### Computed data for crystals of space group P6_3mc: mean nearest-neighbour distance and band gap

The table lists the calculated mean nearest-neighbour distance and band gap of 16 crystals of space group P6_3mc, obtained with r2SCAN in VASP. Mean atomic masses are obtained from the formulas alone and are not results of the calculations. Whether every crystal listed can be synthesized is not established by these calculations. Some are known only on paper.

| crystal | mean nearest-neighbour distance (Å) | band gap (eV) | mean atomic mass (u) |
|---|---|---|---|
| K2NaSb | 3.3005 | 0.747 | 56 |
| CaGe2 | 2.6941 | 0.000 | 62 |
| Cd3TeSe2 | 2.6873 | 0.603 | 104 |
| ZnTe | 2.6458 | 1.806 | 96 |
| LiScGe | 2.6067 | 0.000 | 42 |
| HgS | 2.5708 | 0.000 | 116 |
| NaTlO | 2.3512 | 1.353 | 81 |
| WN | 2.1670 | 0.000 | 99 |
| MoN | 2.1435 | 0.000 | 55 |
| Ga4SbN3 | 2.0696 | 0.000 | 55 |
| RuWCN | 2.0553 | 0.000 | 78 |
| CaAlPO | 2.0518 | 2.746 | 29 |
| Ga3InN4 | 1.9783 | 1.514 | 48 |
| CrN | 1.9726 | 0.000 | 33 |
| MgZn4O5 | 1.9724 | 1.551 | 37 |
| LiCSN | 1.4765 | 4.610 | 16 |

In general, the mean nearest-neighbour distance is larger for crystals whose mean atomic mass is higher. Against this tendency, RuWCN has a higher mean atomic mass than LiScGe (78 u and 42 u) and still a smaller mean nearest-neighbour distance (2.0553 Å and 2.6067 Å).

For CrN 1.9726 Å, MoN 2.1435 Å, WN 2.1670 Å, where only one element changes down a group, each step increases the mean nearest-neighbour distance. K2NaSb and MoN have nearly the same mean atomic mass (56 u and 55 u) but clearly different values of mean nearest-neighbour distance (3.3005 Å and 2.1435 Å). K2NaSb has the largest mean nearest-neighbour distance in the table (3.3005 Å), and LiCSN has the smallest mean nearest-neighbour distance (1.4765 Å).